The band gaps in this table rest on calculations with HSE06 in Quantum ESPRESSO and cover 12 crystals that contain nitrogen. The geometries rest on a prior relaxation with r2SCAN+rVV10, a different method from the one used for the values. The formula of each crystal fixes its mean atomic mass, so this column is not a calculated result.

```
crystal           band gap (eV)  mean atomic mass (u)
B3P2N (Cmcm)              0.343                    18
AlN (P6_3/mmc)            2.962                    20
BN (NiAs type)            2.619                    12
BN (P-6m2)                5.653                    12
B2PN (P-6m2)              0.698                    17
B6P5N (P-62m)             0.838                    19
BN (zinc blende)          5.920                    12
BN (R3m)                  5.379                    12
AlB2N3 (Cm)               4.021                    15
B2PN (Pm)                 2.269                    17
B2PN (Cmm2)               1.377                    17
B3PN2 (Cmcm)              1.456                    15
```

At 5.920 eV, the band gap of BN (zinc blende) is the largest in the table. The smallest band gap belongs to B3P2N, with 0.343 eV. A larger band gap generally goes along with a lower mean atomic mass in this table, although the trend is not strict.

Against the trend, the mean atomic mass of AlN is higher than that of B2PN (P-6m2), 20 u against 17 u, although its band gap is larger, 2.962 eV against 0.698 eV. The mean band gap is 1.163 eV for the 6 crystals that contain phosphorus and 4.426 eV for all other entries.